Each row is one of 11 crystals of space group P4/mmm that contain indium. The columns give the formation energy, volume per atom and density of states near the Fermi level. These are calculated values (PBEsol, the unnamed code).

```
crystal    formation energy (eV/atom)  volume per atom (Å³)  DOS within 0.2 eV of the Fermi level (states/eV per atom)
Ba2VInO6                      -2.4354                13.403                                                      0.082
Ba2InAsO6                     -2.0379                13.532                                                      0.044
InP2BrO4                      -1.0298                12.732                                                      0.124
InPd2Sn                       -0.3152                18.252                                                      0.351
La6MgIn                       -0.1725                31.126                                                      1.312
In2CuRh                       -0.1615                16.303                                                      0.460
In4AgAu                       -0.1414                23.399                                                      0.372
In6Pd                         -0.1294                23.913                                                      0.457
InAg2Au                       -0.1117                17.805                                                      0.286
In2Ni                         -0.1103                19.150                                                      0.507
Nb3In                         -0.0487                18.348                                                      0.631
```

As a rule, a larger volume per atom comes with a higher density of states near the Fermi level. There may be exceptions. The trend is not strict. For In6Pd the volume per atom is 23.913 Å³, for Nb3In it is 18.348 Å³. So In6Pd has the larger volume per atom. But the density of states near the Fermi level of In6Pd (0.457 states/eV per atom) is lower than that of Nb3In (0.631 states/eV per atom). Group the crystals by whether they contain oxygen. The 3 that do have a mean volume per atom of 13.222 Å³. Those that do not have a mean of 21.037 Å³.